Calculations with rev-vdW-DF2 in CP2K 2026.2 give the density, mean nearest-neighbour distance and band gap of 15 crystals that contain zinc, collected in the table below. Mean atomic mass comes straight from the formula rather than from the calculations.

| crystal | structure | mean atomic mass (u) | density (g/cm³) | mean nearest-neighbour distance (Å) | band gap (eV) |
|---|---|---|---|---|---|
| LaZn | CsCl type | 102.1 | 6.4 | 3.26 | 0.000 |
| LuZn | CsCl type | 120.2 | 9.6 | 3.00 | 0.000 |
| LiZnSb | P4/nmm | 64.7 | 5.0 | 2.82 | 0.000 |
| SrZn5 | P6/mmm | 69.1 | 6.1 | 2.74 | 0.000 |
| ZnSnSb2 | I-42d | 106.9 | 5.4 | 2.73 | 0.000 |
| Zn3Cd2Te4Se | R3m | 101.0 | 5.4 | 2.68 | 0.334 |
| ZnTe | wurtzite | 96.5 | 5.4 | 2.68 | 0.947 |
| Li2ZnCdAs2 | P-4m2 | 56.9 | 4.8 | 2.65 | 0.000 |
| ZnCdTeSe | Pmm2 | 96.1 | 5.4 | 2.60 | 0.330 |
| Zn3Se2S | Immm | 64.4 | 5.8 | 2.60 | 0.000 |
| ZnCdSe2 | P-4m2 | 83.9 | 5.3 | 2.54 | 0.562 |
| MgZnSe2 | P-4m2 | 61.9 | 4.1 | 2.52 | 1.560 |
| ZnCu2SnSe3S | P1 | 72.5 | 5.2 | 2.39 | 0.000 |
| Zn2PBr | R3m | 60.4 | 4.1 | 2.38 | 0.000 |
| Sr2ZnWO6 | Fm-3m | 52.0 | 6.8 | 2.11 | 3.058 |

By and large, the higher the mean atomic mass, the larger the mean nearest-neighbour distance. The tendency has exceptions, among them ZnCu2SnSe3S and Li2ZnCdAs2. Although the mean atomic mass of ZnCu2SnSe3S is higher, at 72.5 u against 56.9 u, its mean nearest-neighbour distance is smaller: 2.39 Å against 2.65 Å.

A further case is ZnCdTeSe set beside LiZnSb. Here the higher mean atomic mass belongs to ZnCdTeSe, 96.1 u against 64.7 u, yet ZnCdTeSe comes out with a mean nearest-neighbour distance of 2.60 Å, which is smaller than the 2.82 Å of LiZnSb. Looking at mean nearest-neighbour distance alone, LaZn leads with 3.26 Å, and Sr2ZnWO6 trails with 2.11 Å.